In this example, 7 crystals that contain silicon are compared. Their volume per atom and Fermi velocity were calculated with PW91, using GPAW. Unlike the other values, the mean atomic mass is not a calculated result. It is taken from the formula.

```
crystal,volume per atom (Å³),mean Fermi velocity (×10⁵ m/s),mean atomic mass (u)
TaNi2Si (P4mm),12.9,3.496,81.61
NiPdSi (half-Heusler),14.2,4.745,64.40
RuSi2 (fluorite),15.4,5.521,52.41
TaSi (Cmmm),15.9,8.116,104.52
TaSi (I-4m2),17.0,6.117,104.52
InSi (I-4m2),21.6,10.033,71.45
SiPb (I-4m2),24.6,11.360,117.64
```

For SiPb, the Fermi velocity is highest in the table, at 11.360 ×10⁵ m/s. For TaNi2Si, it is lowest, at 3.496 ×10⁵ m/s. In general, the Fermi velocity tends to be higher where the volume per atom is larger. This is a tendency, not a strict rule. An exception to this tendency is formed by TaSi (I-4m2) and TaSi (Cmmm). The volume per atom of TaSi (I-4m2) is larger (17.0 Å³ against 15.9 Å³), yet its Fermi velocity (6.117 ×10⁵ m/s) is lower than that of TaSi (Cmmm) (8.116 ×10⁵ m/s).